## Computed minimum optical phonon frequency, transverse speed of sound, bulk modulus and longitudinal speed of sound of selected crystals of four elements

We computed the minimum optical phonon frequency, transverse speed of sound, bulk modulus and longitudinal speed of sound of 18 crystals of four elements with PET-OMat-S in UPET 0.3.1. The values are listed below.

```
crystal      structure  min. optical phonon at Γ (cm⁻¹)  transverse speed of sound (km/s)  bulk modulus (GPa)  longitudinal speed of sound (km/s)
BiSb3Te3Se3         Cm                               38                             1.532               16.69                                2.44
HgPb2Te2Se      I4/mmm                              -56                             1.455               32.41                                2.62
MgAg2SiTe4         I-4                               29                             1.692               38.62                                3.39
GaIn2Sb2N         P3m1                               26                             1.722               45.78                                3.46
CoCu2SiTe4       I-42m                               52                             1.762               49.25                                3.57
CoCu2PbSe4       I-42m                               48                             1.414               54.77                                3.39
K3VBi2O9        P4/mmm                             -501                             3.492               73.00                                5.42
LaYAl2Si2         Imm2                               97                             3.371               80.08                                5.81
TaMn6Al3As3      P-6m2                               78                             3.524              127.18                                5.80
TaMn6PtN2       P4/mmm                               86                             2.858              132.65                                4.83
Ti2V2Si3Ge        Pmmm                               23                             3.090              141.62                                6.33
Ba2TiSnO6        Fm-3m                              118                             3.733              145.23                                6.42
Zr2HfMoSi4          Pm                              127                             3.587              153.55                                6.23
Zr2VMn4W          R-3m                              149                             2.662              172.87                                5.30
Nb3AlNiMo3        Pmm2                               97                             3.006              184.54                                5.82
AlNiCuIr          Pmmm                               72                             2.492              194.25                                5.06
Hf2TiNbO8         Cmm2                               96                             3.666              208.90                                6.87
NiPdPtRu3         Pmm2                               99                             3.014              243.98                                5.53
```

The minimum optical phonon frequency is highest for Zr2VMn4W (149 cm⁻¹) and lowest for K3VBi2O9 (-501 cm⁻¹). Looking down the table, one sees that the minimum optical phonon frequency mostly follows the bulk modulus: crystals with a higher bulk modulus usually have a higher minimum optical phonon frequency. The trend does not hold for K3VBi2O9 and BiSb3Te3Se3. Although K3VBi2O9 has the higher bulk modulus of the two (73.00 GPa against 16.69 GPa), its minimum optical phonon frequency is lower than that of BiSb3Te3Se3 (-501 cm⁻¹ against 38 cm⁻¹). The tendency is broken again by Ti2V2Si3Ge and CoCu2SiTe4. For Ti2V2Si3Ge we find a higher bulk modulus than for CoCu2SiTe4, namely 141.62 GPa against 49.25 GPa, and yet a minimum optical phonon frequency of 23 cm⁻¹, which is lower than the 52 cm⁻¹ found for CoCu2SiTe4. The 3 crystals that contain vanadium have a mean minimum optical phonon frequency of -110 cm⁻¹, compared with 67 cm⁻¹ for the remaining crystals.

In the table above, negative phonon frequencies are used to denote imaginary frequencies. An imaginary frequency means that the structure is not stable in this form.